# Crystals that contain selenium with their calculated minimum direct gap, formation energy, volume per atom and density

The minimum direct gap, formation energy, volume per atom and density of 15 crystals that contain selenium are collected here. Each value is the result of a calculation with PBE+D3(BJ) in VASP.

| crystal | minimum direct gap (eV) | formation energy (eV/atom) | volume per atom (Å³) | density (g/cm³) |
|---|---|---|---|---|
| PtSnSe2S2 (P2/m) | 0.614 | -0.4522 | 21.61 | 6.9 |
| W2SeS3 (P2/m) | 1.330 | -0.8465 | 18.03 | 8.3 |
| Sb4Te3Se3 (Pmn2_1) | 0.444 | -0.1648 | 28.83 | 6.4 |
| InSb3Se6 (R3m) | 0.211 | -0.3340 | 25.93 | 6.1 |
| Bi3As3Te4Se2 (P3m1) | 0.187 | -0.0900 | 27.89 | 7.5 |
| Se3Cl2 (P2_1/c) | 1.615 | -0.2324 | 25.81 | 4.0 |
| Mo3TeSe4S (Cm) | 1.180 | -0.6510 | 20.11 | 7.0 |
| GeSn2Se6 (P-31m) | 0.434 | -0.2839 | 24.64 | 5.9 |
| W2TeSe3 (Pmc2_1) | 0.976 | -0.4188 | 21.04 | 9.6 |
| Mo4SeS7 (Cm) | 1.378 | -0.9647 | 17.58 | 5.4 |
| Mo2Se3S (C2/m) | 1.230 | -0.7575 | 19.16 | 6.7 |
| Bi5AsTe5Se4 (P3m1) | 0.151 | -0.2438 | 29.93 | 7.7 |
| ZrSnSe4 (P-3m1) | 0.793 | -0.8526 | 25.02 | 5.8 |
| Bi5AsTe3Se3 (P3m1) | 0.205 | -0.1937 | 29.88 | 8.1 |
| In4Se3S (P-6m2) | 0.331 | -0.4998 | 28.53 | 5.3 |

The volume per atom mostly runs against the minimum direct gap. A larger minimum direct gap usually comes with a smaller volume per atom. Compare Se3Cl2 with Mo3TeSe4S. With 1.615 eV against 1.180 eV, Se3Cl2 has the larger minimum direct gap. Its volume per atom, however, is larger, at 25.81 Å³ against 20.11 Å³.